### The calculated band gaps of a set of crystals of three elements

Using HSE06@PBE in GPAW 26.7.0, we calculated the band gaps of 12 crystals of three elements, and the results are collected in the table below. Before any of these values were calculated, the structures were relaxed using PBE. The figure for mean atomic mass is no product of the calculations: the formula fixes it.

```
crystal           band gap (eV)  mean atomic mass (u)
Li2SO4 (P2_1/c)             7.9                  15.7
AlAgO2 (R-3m)               2.6                  41.7
AlGa2P3 (C222)              2.3                  43.2
K2SnCl6 (P4/mnc)            4.0                  45.5
TaSbO5 (C2/m)               3.5                  54.7
TaSbO5 (Amm2)               2.7                  54.7
CaIF (P6_3/mmc)             4.8                  62.0
Ga7Sb3P4 (Cm)               0.8                  69.8
Zn5Hg3S8 (P3m1)             1.4                  74.1
Zn2CdSe3 (Cm)               1.7                  80.0
Ge2SnSe3 (C2/m)             0.0                  83.5
Al2InSb3 (P3m1)             1.1                  89.0
```

Li2SO4 has the largest band gap in the table, 7.9 eV, and Ge2SnSe3 the smallest band gap, 0.0 eV. A higher mean atomic mass tends to go with a smaller band gap in this table. The comparison of CaIF with AlAgO2 goes against the trend. With 62.0 u to 41.7 u, CaIF has the higher mean atomic mass, but with 4.8 eV to 2.6 eV, its band gap is the larger of the two. Another pair that goes against the trend is TaSbO5 (C2/m) and AlGa2P3. Although TaSbO5 (C2/m) has a higher mean atomic mass (54.7 u, against 43.2 u for AlGa2P3), its band gap is larger: 3.5 eV as opposed to 2.3 eV. The 4 crystals that contain oxygen have a mean band gap of 4.2 eV, against 2.0 eV for the rest.